**Calculated minimum direct gap and electron affinity for films with (001) faces**

The table lists the minimum direct gap and electron affinity of 12 films with (001) faces, calculated with HSE06 in VASP 6.6.1. All calculations used structures previously relaxed with PBEsol.

```
crystal	crystal structure	film	minimum direct gap (eV)	electron affinity (eV)
ZrTiO4(001)	P2/c	7.6 Å	4.0	3.15
BiAsO4(001)	I4_1/a	5.8 Å	4.3	4.15
CsI(001)	rock salt	7.6 Å	4.9	1.24
GeSnO4(001)	P2_1/c	4.9 Å	2.5	6.08
MgO(001)	rock salt	16.8 Å	5.0	1.35
KCl(001)	rock salt	18.7 Å	6.3	0.96
TiGeO4(001)	I4_1/a	7.7 Å	4.5	4.25
SnF2(001)	P4_12_12	8.2 Å	5.3	1.77
KF(001)	rock salt	16.0 Å	6.7	0.82
PtSnS(001)	P2_13	6.1 Å	1.5	4.42
InI(001)	Cmcm	7.0 Å	2.3	3.23
Sc2SnO5(001)	–	10 Å, O at the surface	5.0	1.66
```

The data showed a general tendency for the electron affinity to be smaller where the minimum direct gap was larger. One deviation concerned SnF2(001) and CsI(001). Although SnF2(001) had the larger minimum direct gap, with 5.3 eV against 4.9 eV, its electron affinity (1.77 eV) was larger than that of CsI(001) (1.24 eV). The minimum direct gap ranged from 1.5 eV for PtSnS(001) to 6.7 eV for KF(001).